## Calculated mean nearest-neighbour distance and surface energy for films with (11-20) faces

The table below lists the mean nearest-neighbour distance and surface energy of 6 films with (11-20) faces, all calculated with PBE in the unnamed code.

| crystal | crystal structure | film | mean nearest-neighbour distance (Å) | surface energy (J/m²) |
|---|---|---|---|---|
| Pb4SeS3(11-20) | R-3m | 6.4 Å | 2.769 | 0.520 |
| Sb(11-20) | R-3m | 10.9 Å | 2.848 | 0.372 |
| Sc2SeC(11-20) | R3m | 9.5 Å | 2.215 | 0.623 |
| LiSiGe(11-20) | R3m | 9.7 Å | 2.507 | 0.840 |
| MgS2(11-20) | R-3m | 21.9 Å | 2.262 | 0.564 |
| NbN(11-20) | NiAs type | 6.0 Å | 2.076 | 2.491 |

The highest surface energy in the table belongs to NbN(11-20), at 2.491 J/m², while Sb(11-20) has the lowest, at 0.372 J/m². There is a general tendency for the mean nearest-neighbour distance to be smaller where the surface energy is higher. A counterexample is LiSiGe(11-20), whose surface energy (0.840 J/m²) is higher than that of Sc2SeC(11-20) (0.623 J/m²) but whose mean nearest-neighbour distance (2.507 Å) is larger than the value for Sc2SeC(11-20) (2.215 Å).